# Computed band gaps of crystals of space group I-4

Calculations with G0W0@r2SCAN in VASP give the band gaps of 10 crystals of space group I-4. The table collects the results. The structures used here come from an earlier relaxation with r2SCAN. The mean atomic mass depends only on the formula. It is therefore not an outcome of the calculations.

| crystal | band gap (eV) | mean atomic mass (u) |
|---|---|---|
| AlCu2BSe4 | 2.288 | 60.10 |
| TlCu2BSe4 | 0.427 | 82.27 |
| Cu2ZnSnS4 | 0.702 | 54.93 |
| BeCu2GeTe4 | 0.576 | 89.89 |
| Ga4SiGeSe2 | 1.693 | 67.19 |
| Al4SeC2S | 2.466 | 30.37 |
| InCu2BSe4 | 1.292 | 71.08 |
| GaCu2BSe4 | 1.745 | 65.44 |
| CdCu2SiS4 | 2.014 | 49.48 |
| BeCu2GeSe4 | 1.151 | 65.58 |

An inverse trend is visible. Crystals with a larger band gap mostly show a lower mean atomic mass. Compare Ga4SiGeSe2 and Cu2ZnSnS4. The band gap of Ga4SiGeSe2 is larger, at 1.693 eV against 0.702 eV. Yet its mean atomic mass is higher: 67.19 u against 54.93 u.

These calculations cannot tell us whether every crystal listed can be made. Some are known only on paper.